# Computed density, volume per atom and formation energy of selected crystals that contain silver

We calculated the density, volume per atom and formation energy of 10 crystals that contain silver with r2SCAN, using VASP 6.6.1. The table shows the results. The mean atomic mass in the table is not a calculated result but follows directly from the formula.

```
crystal           density (g/cm³)  volume per atom (Å³)  mean atomic mass (u)  formation energy (eV/atom)
ZnAg2GeH8 (P3m1)            3.499                 14.31                 30.15                       0.419
AgAsO3 (R-3c)               5.111                 15.00                 46.16                      -0.741
LiAlAg2 (Pm-3m)             6.700                 15.47                 62.42                      -0.168
AlAg (R-3m)                 6.834                 16.38                 67.43                      -0.020
ZnAg3 (P6_3/mmc)            9.799                 16.48                 97.25                      -0.007
Cu3AgSe2 (R-3m)             7.482                 16.88                 76.08                      -0.055
Ag2AuGe (F-43m)            11.424                 17.64                121.34                       0.100
AgAu2 (P6_3/mmc)           15.615                 17.79                167.27                       0.008
AgSn2As2 (R-3m)             6.895                 23.85                 99.03                       0.020
CsAgCl2 (P-3m1)             4.371                 29.60                 77.92                      -1.338
```

The volume per atom ranges from 14.31 Å³ for ZnAg2GeH8 to 29.60 Å³ for CsAgCl2. Crystals with a higher mean atomic mass mostly have a larger volume per atom as well. Compared with CsAgCl2, Ag2AuGe has a higher mean atomic mass (121.34 u against 77.92 u) but a smaller volume per atom (17.64 Å³ against 29.60 Å³), which runs against the trend. Although ZnAg3 and AgSn2As2 are close in mean atomic mass (97.25 u against 99.03 u), their volumes per atom are clearly apart: 16.48 Å³ for ZnAg3 and 23.85 Å³ for AgSn2As2.